## Crystals of four elements: calculated maximum atomic spin moments

The maximum atomic spin moments shown here for 6 crystals of four elements were obtained by calculation, with RPBE as the method and GPAW 26.7.0 as the program. The crystal structures were relaxed beforehand with PBEsol. The mean atomic mass is not a calculated result. It follows directly from the formula.

```
crystal             max. spin moment of an atom (μB)  mean atomic mass (u)
Sr2TiMnTe6 (P-3m1)                              3.09                 104.4
RuSnPb2O6 (I4/m)                                1.33                  73.0
ScFeBi2O6 (R3)                                  3.94                  61.5
Al5Ni2IrRu (Pmm2)                               0.88                  60.6
La2AlRuO6 (Fm-3m)                               0.45                  50.2
Mn2SiTeO7 (Cm)                                  3.63                  34.3
```

The largest maximum atomic spin moment in the table belongs to ScFeBi2O6, at 3.94 μB, and the smallest to La2AlRuO6, at 0.45 μB. We see no systematic link between the mean atomic mass and the maximum atomic spin moment among these crystals.